For 7 crystals of two elements, the table gives Fermi velocity and density of states near the Fermi level. The values come from sX-LDA calculations run in VASP. Before these calculations, all structures had been relaxed with r2SCAN. The mean atomic mass is not a calculated result. It follows from the formula.

\begin{tabular}{lrrrr}
\hline
crystal & structure & mean atomic mass (u) & mean Fermi velocity (×10⁵ m/s) & DOS within 0.2 eV of the Fermi level (states/eV per atom) \\
\hline
HfIr & P4/mmm & 185 & 6.1 & 0.692 \\
HgSe & rock salt & 140 & 6.3 & 0.400 \\
RhW & P4/mmm & 143 & 9.2 & 0.400 \\
IrW & P4/mmm & 188 & 9.9 & 0.355 \\
Al2Pt & antifluorite & 83 & 11.7 & 0.341 \\
InAg3 & Cu3Au type & 110 & 14.1 & 0.264 \\
AlAs & NiAs type & 51 & 7.6 & 0.163 \\
\hline
\end{tabular}

Density of states near the Fermi level ranges from 0.163 states/eV per atom for AlAs up to 0.692 states/eV per atom for HfIr. As a rule, the entries with a higher density of states near the Fermi level are also those with a higher mean atomic mass. The trend does not hold for HgSe and IrW. Although the density of states near the Fermi level of HgSe is higher (0.400 states/eV per atom versus 0.355 states/eV per atom), its mean atomic mass is lower (140 u versus 188 u).